**Calculated mean nearest-neighbour distance, minimum optical phonon frequency and maximum zone-centre phonon frequency without LO shift of crystals of space group P6/mmm**

The table below holds the mean nearest-neighbour distance, minimum optical phonon frequency and maximum zone-centre phonon frequency without LO shift for 6 crystals of space group P6/mmm. All values are computed with rev-vdW-DF2 in VASP 6.6.1.

| crystal | mean nearest-neighbour distance (Å) | min. optical phonon at Γ (cm⁻¹) | max. phonon at Γ, no LO shift (cm⁻¹) |
|---|---|---|---|
| BaGa2 | 2.899 | 74.0 | 193.0 |
| SrGa2 | 2.811 | 66.9 | 220.9 |
| ZrB2 | 2.065 | 451.9 | 765.7 |
| HfB2 | 2.043 | 441.5 | 805.0 |
| TiB2 | 1.956 | 514.0 | 884.1 |
| AgC12 | 1.575 | -30.7 | 1566.4 |

The mean nearest-neighbour distance is largest for BaGa2, at 2.899 Å, and smallest for AgC12, at 1.575 Å. The order by maximum zone-centre phonon frequency without LO shift is the exact reverse of the order by mean nearest-neighbour distance for every crystal in this table. Along TiB2 1.956 Å, ZrB2 2.065 Å, HfB2 2.043 Å, where one element moves down its group, the mean nearest-neighbour distance does not change in one direction. I list imaginary phonon frequencies as negative numbers. Where one appears, the structure is not stable in the form given.